### Mean nearest-neighbour distance, density of states near the Fermi level and formation energy of crystals that contain cadmium

This table covers 11 crystals that contain cadmium. Their mean nearest-neighbour distance, density of states near the Fermi level and formation energy were calculated with rev-vdW-DF2 using VASP 6.6.1. Being fixed by the formula, the mean atomic mass is listed for reference and was not calculated.

| crystal | structure | mean atomic mass (u) | mean nearest-neighbour distance (Å) | DOS within 0.2 eV of the Fermi level (states/eV per atom) | formation energy (eV/atom) |
|---|---|---|---|---|---|
| CdGe2SnTe5 | P3m1 | 112.7 | 2.9466 | 0.60 | -0.1341 |
| Cd3SnTeSe3 | Pmmm | 102.6 | 2.8274 | 0.20 | -0.4000 |
| Cd2Pd | I4/mmm | 110.4 | 2.8122 | 0.36 | -0.2621 |
| CdSnTeS | Amm2 | 97.7 | 2.7535 | 0.20 | -0.3574 |
| Cd2SeS | P4/nmm | 84.0 | 2.7236 | 0.18 | -0.5483 |
| CdCu2PbSe4 | P4mm | 95.3 | 2.5798 | 0.44 | -0.0565 |
| CdFeCl4 | C2/m | 51.7 | 2.5056 | 0.66 | -1.0009 |
| ZnCdO2 | P4/mmm | 52.4 | 2.1217 | 0.08 | -1.0772 |
| CdGe2SnO5 | P3m1 | 50.7 | 2.1151 | 0.09 | -1.0892 |
| CdSiNCl | P3m1 | 47.5 | 2.1007 | 0.28 | -0.1202 |
| MgZn2CdO4 | P4mm | 41.4 | 2.0630 | 0.06 | -1.3996 |

Of the crystals listed, CdFeCl4 has the highest density of states near the Fermi level, 0.66 states/eV per atom, and MgZn2CdO4 the lowest, 0.06 states/eV per atom. In most cases, a crystal whose formation energy is higher also has a higher density of states near the Fermi level. CdSiNCl runs against this tendency: its formation energy of -0.1202 eV/atom is higher than that of CdFeCl4 (-1.0009 eV/atom), yet its density of states near the Fermi level, 0.28 states/eV per atom, is lower than the 0.66 states/eV per atom of CdFeCl4.